Calculated density of states near the Fermi level, mean nearest-neighbour distance and interlayer binding energy of sheets that contain sulfur

Listed here are 6 sheets that contain sulfur with their density of states near the Fermi level, mean nearest-neighbour distance and interlayer binding energy, calculated with PBE+D3(BJ) in VASP.

```
crystal                           form  DOS within 0.2 eV of the Fermi level (states/eV per atom)  mean nearest-neighbour distance (Å)  binding energy of the two layers (J/m²)
BeSiCS           turned 180°, S over S                                                        0.1                               1.8904                                     0.39
TiSeS             parallel, Se over Ti                                                        0.3                               2.4523                                     0.44
NbSO            turned 180°, O over Nb                                                        1.2                               2.2172                                     0.46
TaS2      turned 180°, S over a hollow                                                        0.7                               2.4680                                     0.55
NbSeS    turned 180°, Se over a hollow                                                        0.9                               2.5092                                     0.59
Pt2TeS          turned 180°, S over Te                                                        0.5                               2.4701                                     0.63
```

The interlayer binding energy and the mean nearest-neighbour distance tend to rise together. Compare NbSO and TiSeS. The interlayer binding energy is 0.46 J/m² for NbSO and 0.44 J/m² for TiSeS. The mean nearest-neighbour distance of NbSO, 2.2172 Å, is nevertheless smaller than that of TiSeS, 2.4523 Å. At 2.5092 Å, the mean nearest-neighbour distance of NbSeS is the largest in the set. The mean nearest-neighbour distance of BeSiCS is the smallest, at 1.8904 Å.